### Crystals that contain tantalum: volume per atom and density

Values of volume per atom and density for 18 crystals that contain tantalum are given below. They were calculated with UPET at the PET-MAD-S 1.6 level. Unlike the other columns, the mean atomic mass follows directly from the formula.

| crystal | structure | volume per atom (Å³) | density (g/cm³) | mean atomic mass (u) |
|---|---|---|---|---|
| ZrTa5Au2 | P-4m2 | 18.1 | 15.90 | 173.74 |
| TaRu | R-3m | 16.1 | 14.55 | 141.01 |
| TaMo | P4/mmm | 16.8 | 13.65 | 138.45 |
| Hf2TaNbN4 | P-6m2 | 11.0 | 12.95 | 85.86 |
| TaCo3 | Cu3Au type | 11.7 | 12.71 | 89.44 |
| Ta3NbNi8 | P3m1 | 12.6 | 12.12 | 92.11 |
| HfTaMoC3 | P-3m1 | 11.3 | 12.07 | 81.90 |
| HfTaN2 | R3m | 13.9 | 11.57 | 96.86 |
| Zr2TiTa5Si4 | Cmm2 | 16.7 | 10.35 | 103.95 |
| TiTa2AlC2 | P6_3/mmc | 12.9 | 9.86 | 76.80 |
| BaSrTa2O6 | Amm2 | 13.3 | 8.50 | 68.28 |
| TaNb2P3 | Immm | 16.5 | 7.69 | 76.61 |
| ScTaO4 | P2_1 | 10.9 | 7.37 | 48.32 |
| LiTaO3 | cubic perovskite | 12.1 | 6.45 | 47.18 |
| Ta3Si5Ge8 | Pmm2 | 22.1 | 5.93 | 79.02 |
| TaVO5 | Pm | 12.5 | 5.91 | 44.56 |
| TaVO5 | I4mm | 16.9 | 4.38 | 44.56 |
| TaVO5 | Cmmm | 17.1 | 4.32 | 44.56 |

No clear link between the mean atomic mass and the volume per atom is seen here. Of the crystals listed, 3 contain hafnium. Their mean volume per atom is 12.1 Å³, against 15.1 Å³ for the others. Of all crystals listed, Ta3Si5Ge8 has the largest volume per atom (22.1 Å³) and ScTaO4 the smallest (10.9 Å³).